### Estimated Vickers hardness, maximum zone-centre phonon frequency without LO shift and Debye temperature across crystals that contain phosphorus, calculated values

This memo covers 10 crystals that contain phosphorus. For each one the table gives the estimated Vickers hardness, maximum zone-centre phonon frequency without LO shift and Debye temperature, calculated with SevenNet-0+D3(BJ) in SevenNet.

```
crystal     structure  estimated Vickers hardness (GPa)  max. phonon at Γ, no LO shift (cm⁻¹)  elastic Debye temperature (K)
B2PN               Cm                              12.8                                  1145                          812.1
Al5As4P           R3m                               5.2                                   417                          372.4
Al3As2P         I-4m2                               5.0                                   406                          376.4
AlGaInP3           Cm                               4.5                                   405                          330.6
Al2Ga2InP5       Imm2                               4.2                                   412                          335.5
AlIn4P5           R3m                               4.2                                   409                          288.4
AlGa4P5           R3m                               4.1                                   392                          329.1
Ga5As4P           R3m                               4.1                                   347                          273.5
AlGa3In2P6       P3m1                               4.0                                   400                          303.2
Ga4SbAsP2        Pmm2                               3.8                                   332                          268.1
```

Crystals with a higher estimated Vickers hardness tend to have a higher maximum zone-centre phonon frequency without LO shift as well, though not in every case. An example against the trend: Al3As2P has a higher estimated Vickers hardness than Al2Ga2InP5, 5.0 GPa compared with 4.2 GPa, and still a lower maximum zone-centre phonon frequency without LO shift, 406 cm⁻¹ compared with 412 cm⁻¹.